Summary: work function, density of states near the Fermi level and mean nearest-neighbour distance of films that contain silicon

The table lists the work function, density of states near the Fermi level and mean nearest-neighbour distance of 6 films that contain silicon, which I calculated with PBE+D3 in CP2K 2026.2.

| crystal | crystal structure | film | work function (eV) | DOS within 0.2 eV of the Fermi level (states/eV per atom) | mean nearest-neighbour distance (Å) |
|---|---|---|---|---|---|
| LaSi(001) | Pnma | 11.9 Å | 3.12 | 0.9 | 2.777 |
| Sr5Si5Ge3Pb2(11-20) | – | 11 Å, Pb at the surface | 3.22 | 0.4 | 2.730 |
| Sr5Si5Ge3Sn2(11-20) | – | 11 Å, Sn at the surface | 3.38 | 0.4 | 2.734 |
| Sr5Zn2Si5Ge3(11-20) | – | 11 Å, Zn at the surface | 3.43 | 0.4 | 2.702 |
| Si2GeSnC2(11-20) | P3m1 | 5.3 Å | 4.35 | 0.3 | 1.976 |
| Si2Ge3C(100) | Imm2 | 7.2 Å | 4.77 | 0.2 | 2.172 |

At the top of the range in work function is Si2Ge3C(100) with 4.77 eV, at the bottom LaSi(001) with 3.12 eV. As a tendency, the crystals whose density of states near the Fermi level is higher have a smaller work function. The 3 crystals that contain strontium have a mean work function of 3.34 eV, the others one of 4.08 eV.